Fermi velocity and density of states near the Fermi level of crystals that contain oxygen

Table 1 lists the Fermi velocity and density of states near the Fermi level of 6 crystals that contain oxygen, calculated at the optB86b-vdW level with VASP. Structural relaxation had been carried out beforehand with PBE. Unlike the other columns, the mean atomic mass is obtained from the formula rather than from the calculations.

| crystal | structure | mean Fermi velocity (×10⁵ m/s) | DOS within 0.2 eV of the Fermi level (states/eV per atom) | mean atomic mass (u) |
|---|---|---|---|---|
| MgFeO2 | R-3m | 1.913 | 0.45 | 28.04 |
| Ti2O | CdI2 type | 3.777 | 0.37 | 37.24 |
| CsO2 | I4/mmm | 0.846 | 2.23 | 54.97 |
| In2CO | P3m1 | 4.016 | 0.20 | 64.41 |
| ZnCoTeO | R3m | 2.313 | 0.51 | 66.98 |
| Tl2CO | P3m1 | 4.252 | 0.23 | 109.19 |

There is a clear tendency for the Fermi velocity to be lower in crystals whose density of states near the Fermi level is higher. One departure from this trend involves ZnCoTeO and MgFeO2: although the density of states near the Fermi level of ZnCoTeO is higher (0.51 states/eV per atom versus 0.45 states/eV per atom), its Fermi velocity, 2.313 ×10⁵ m/s, is higher than that of MgFeO2, 1.913 ×10⁵ m/s. Tl2CO shows the highest Fermi velocity in the set, 4.252 ×10⁵ m/s, and CsO2 the lowest, 0.846 ×10⁵ m/s.